This table collects calculated values of band gap and density for 14 crystals that contain oxygen. The calculations used WC as implemented in Quantum ESPRESSO 7.5.

| crystal | structure | band gap (eV) | density (g/cm³) |
|---|---|---|---|
| GeO2 | P4_12_12 | 3.53 | 3.87 |
| BaZr2PbO6 | Amm2 | 3.42 | 7.08 |
| LaAlO3 | cubic perovskite | 3.41 | 6.57 |
| CaZrTiPbO6 | Pm | 2.87 | 6.00 |
| SiO2 | fluorite | 1.91 | 4.23 |
| WO3 | P4/nmm | 0.59 | 6.91 |
| InO | I4/mmm | 0.54 | 6.02 |
| InCuO2 | P6_3/mmc | 0.35 | 6.42 |
| WMoO6 | P4mm | 0.18 | 5.59 |
| MoO3 | P4/nmm | 0.00 | 4.26 |
| La3YO | Pm-3m | 0.00 | 6.55 |
| NiBiO3 | cubic perovskite | 0.00 | 9.75 |
| NbCoO4 | Cmmm | 0.00 | 5.91 |
| CoPdSO | R3m | 0.00 | 7.07 |

The band gap does not follow the density in any evident way. With a density of 6.00 g/cm³, CaZrTiPbO6 is close to NbCoO4 at 5.91 g/cm³. Its band gap of 2.87 eV, however, lies well apart from the 0.00 eV of NbCoO4.